Table of maximum atomic spin moment and density of states near the Fermi level for point defects in crystals that contain cobalt

The calculations used r2SCAN+rVV10 as implemented in the unnamed code. They were carried out for 15 point defects in crystals that contain cobalt. The table gives the resulting maximum atomic spin moment and density of states near the Fermi level.

| crystal | crystal structure | defect | max. spin moment of an atom (μB) | DOS within 0.4 eV of the Fermi level (states/eV per atom) |
|---|---|---|---|---|
| NbAlCo2 | Heusler | Ge-doped, cell of 32 atoms | 1.236 | 0.198 |
| CoPdO2 | R-3m | Cu-doped, cell of 28 atoms | 0.882 | 0.213 |
| CoPtO2 | R-3m | Re-doped, cell of 28 atoms | 1.190 | 0.238 |
| GaFe3Co4 | P4/mmm | Ga-on-Co antisite, cell of 32 atoms | 3.099 | 0.284 |
| MnCo2Si | Heusler | Sb-doped, cell of 32 atoms | 3.249 | 0.285 |
| AlFeCo2 | Heusler | Ga-doped, cell of 32 atoms | 2.946 | 0.380 |
| FeCo2Si | Heusler | Zn-doped, cell of 32 atoms | 3.146 | 0.410 |
| MnCo2Sn | Heusler | Ga-doped, cell of 32 atoms | 3.478 | 0.583 |
| Co3W | P6_3/mmc | Nb-doped, cell of 24 atoms | 0.651 | 0.586 |
| Co | fcc | 12.5% Hf | 2.040 | 0.598 |
| Fe4Co3Ni | Im-3m | Zn-doped, cell of 32 atoms | 3.103 | 0.622 |
| CoNiCu2 | Cm | Ir-doped, cell of 24 atoms | 2.023 | 0.699 |
| Co3Mo | P6_3/mmc | Cu-doped, cell of 24 atoms | 1.130 | 0.710 |
| Co3Si | P6_3/mmc | Al-doped, cell of 24 atoms | 1.429 | 0.910 |
| CoRh | R-3m | Ag-doped, cell of 32 atoms | 2.186 | 0.954 |

The maximum atomic spin moment and the density of states near the Fermi level show no clear relation in this table.